Density of states near the Fermi level, defect formation energy, maximum shift of a host atom and outward shift of the neighbours in a set of point defects in crystals that contain germanium

Listed here are 11 point defects in crystals that contain germanium together with their density of states near the Fermi level, defect formation energy, maximum shift of a host atom and outward shift of the neighbours, each value having been calculated at the PBE level in Quantum ESPRESSO.

```
crystal,crystal structure,defect,DOS within 0.4 eV of the Fermi level (states/eV per atom),defect formation energy (eV),max. shift of a host atom (Å),mean outward shift of neighbours (Å)
Si4Ge3C,P-43m,"Ge vacancy, cell of 31 atoms",0.2,1.8,0.47,-0.414
Ti8Si7Ge,P2/m,"Ti vacancy (next to 8 Si and 4 Ti), cell of 31 atoms",0.7,1.6,0.15,-0.069
Si2Ge3Pb,P3m1,"Ge-on-Pb antisite, cell of 24 atoms",0.1,-0.8,0.23,-0.183
TiTa2Si4Ge2,C2,"Si vacancy (next to 2 Ge, 7 Si, 2 Ta and 3 Ti), cell of 26 atoms",0.4,2.3,0.13,-0.026
W3Si5Ge,Cm,"Si vacancy (site 2 of 5), cell of 26 atoms",0.3,2.5,0.14,-0.031
W2Si3Ge,Amm2,"Si vacancy (next to 5 Si and 5 W), cell of 35 atoms",0.3,2.3,0.15,-0.026
V6SiGe,Pm-3,"Si vacancy, cell of 31 atoms",1.3,5.0,0.07,0.049
Si5GeC4,Imm2,"C vacancy (site 2 of 2), cell of 29 atoms",0.1,3.2,0.46,-0.064
BaAlGe,P-6m2,"Al vacancy, cell of 23 atoms",0.6,0.9,0.14,-0.100
Ti4AlGeC2,P-6m2,"Al-on-Ge antisite, −1.2% biaxial strain in the (0001) plane, cell of 32 atoms",0.4,0.3,0.03,0.011
W3Si4Ge2,I4/mmm,"Si vacancy (next to 4 Ge, 1 Si and 5 W), cell of 35 atoms",0.3,1.5,0.24,-0.042
```

The outward shift of the neighbours is largest for the Si vacancy in V6SiGe, with 0.049 Å, and smallest for the Ge vacancy in Si4Ge3C, with -0.414 Å. As a rule, those crystals whose maximum shift of a host atom is larger have an outward shift of the neighbours that is smaller. Not every crystal fits. The Si vacancy in W3Si4Ge2 has a larger maximum shift of a host atom than the Al vacancy in BaAlGe (0.24 Å against 0.14 Å), but a larger outward shift of the neighbours (-0.042 Å against -0.100 Å). Similarly, whereas the C vacancy in Si5GeC4 has a larger maximum shift of a host atom than the Ge-on-Pb antisite in Si2Ge3Pb (0.46 Å and 0.23 Å respectively), the outward shift of the neighbours of the C vacancy in Si5GeC4 is larger than that of the Ge-on-Pb antisite in Si2Ge3Pb, with values of -0.064 Å and -0.183 Å.

All defects considered are neutral, with energies given for atoms exchanged with the pure elements.